Computed net spin moment per atom and Fermi velocity of crystals of two elements

The following net spin moment per atom and Fermi velocity of 12 crystals of two elements were calculated with GPAW at the PBE level. The geometries were relaxed with PBEsol prior to these calculations.

| crystal | structure | net moment per atom (μB) | mean Fermi velocity (×10⁵ m/s) |
|---|---|---|---|
| VPd3 | I4/mmm | 0.11 | 2.952 |
| TiGa2 | P6/mmm | 0.11 | 2.697 |
| CoRu3 | Immm | 0.30 | 2.785 |
| Ni2Au | Immm | 0.33 | 2.295 |
| CoRu | R-3m | 0.47 | 4.104 |
| NiPd | R-3m | 0.52 | 2.973 |
| CoCu | Pmmn | 0.76 | 3.128 |
| CoPt | R-3m | 1.05 | 4.060 |
| CoRh | Cmcm | 1.12 | 2.128 |
| MnFe3 | P4/mmm | 1.78 | 2.458 |
| Fe3Pt | Cu3Au type | 1.99 | 3.175 |
| FeCo | P2_1/m | 2.14 | 3.242 |

Among these crystals, the highest Fermi velocity belongs to CoRu and the lowest Fermi velocity to CoRh. Sorting by net spin moment per atom does not bring the Fermi velocities into any clear order.